## Effective hole mass, effective electron mass and band gap of crystals that contain caesium

For 6 crystals that contain caesium, the effective hole mass, effective electron mass and band gap given below were obtained from LDA calculations performed in SIESTA. Before these calculations, all structures were relaxed with PBEsol. The mean atomic mass requires no calculation, since it is fixed by the chemical formula. Band gaps calculated with LDA are usually smaller than measured ones.

```
crystal,structure,mean atomic mass (u),hole mass (mₑ),electron mass (mₑ),band gap (eV)
CsNbWO6,Imma,56,1.55,0.732,2.67
Cs6Cl4O,R-3c,87,5.05,0.361,2.09
CsInS2,I-42d,78,0.96,0.335,1.88
Cs2Pb2Br3Cl3,Pmmm,103,0.15,0.188,1.44
Cs2Sn2BrCl5,Cmmm,76,0.06,0.111,0.46
Cs2Ge2BrCl5,Cmmm,67,0.06,0.101,0.48
```

Averaged over the 3 crystals that contain bromine, the effective hole mass is 0.09 mₑ. For the remaining crystals, the mean is 2.52 mₑ. A larger effective hole mass generally goes with a larger band gap in this set. The tendency does not hold for Cs6Cl4O relative to CsNbWO6: with 5.05 mₑ against 1.55 mₑ, Cs6Cl4O has the larger effective hole mass, but its band gap of 2.09 eV is smaller than that of CsNbWO6, 2.67 eV.